### Calculated outward shift of the neighbours, maximum shift of a host atom and defect formation energy of point defects in crystals that contain selenium

All entries in the table come from PET-OMat-S calculations in UPET and give the outward shift of the neighbours, maximum shift of a host atom and defect formation energy of 10 point defects in crystals that contain selenium.

| crystal | crystal structure | defect | mean outward shift of neighbours (Å) | max. shift of a host atom (Å) | defect formation energy (eV) |
|---|---|---|---|---|---|
| Mg2SeS | Cm | Mg vacancy (site 6 of 6), cell of 35 atoms | -0.238 | 1.2 | 4.96 |
| Zn4TeSe2S | I-42m | Se vacancy, cell of 31 atoms | -0.085 | 1.0 | 3.22 |
| Ga4In2SeS5 | – | S vacancy (site 1 of 5), sheet, cell of 35 atoms | -0.145 | 0.4 | 2.86 |
| Cd4Se3S | P-43m | S vacancy, cell of 31 atoms | -0.072 | 0.7 | 2.64 |
| Li4PbSe2I2 | P4/mmm | Pb vacancy, cell of 35 atoms | 0.049 | 0.1 | 2.41 |
| ZrSeS | – | Se vacancy, sheet, cell of 35 atoms | 0.421 | 0.4 | 2.15 |
| Sn3TeSe2 | P-3m1 | Sn-on-Te antisite, cell of 24 atoms | -0.119 | 0.1 | 1.51 |
| CuSe2 | Pnnm | Se-on-Cu antisite, cell of 24 atoms | 0.148 | 0.2 | 1.08 |
| Mg4P2Se | P4/mmm | P vacancy, cell of 27 atoms | 0.208 | 0.2 | 0.52 |
| AlGaAg2Se4 | I-4 | Ag vacancy (site 2 of 2), cell of 31 atoms | -0.155 | 0.2 | 0.41 |

- The defect formation energy is highest for the Mg vacancy in Mg2SeS, at 4.96 eV, and lowest for the Ag vacancy in AlGaAg2Se4, at 0.41 eV.
- A higher defect formation energy mostly goes with a larger maximum shift of a host atom, though not in every case.
- The Pb vacancy in Li4PbSe2I2 runs against this trend: its defect formation energy is higher than that of the Se-on-Cu antisite in CuSe2 (2.41 eV against 1.08 eV), yet its maximum shift of a host atom is smaller (0.1 Å against 0.2 Å).
- Averaged over the 5 crystals that contain sulfur, the defect formation energy is 3.17 eV, against 1.19 eV for the rest.

The defects are neutral, and their energies refer to atoms exchanged with the pure elements.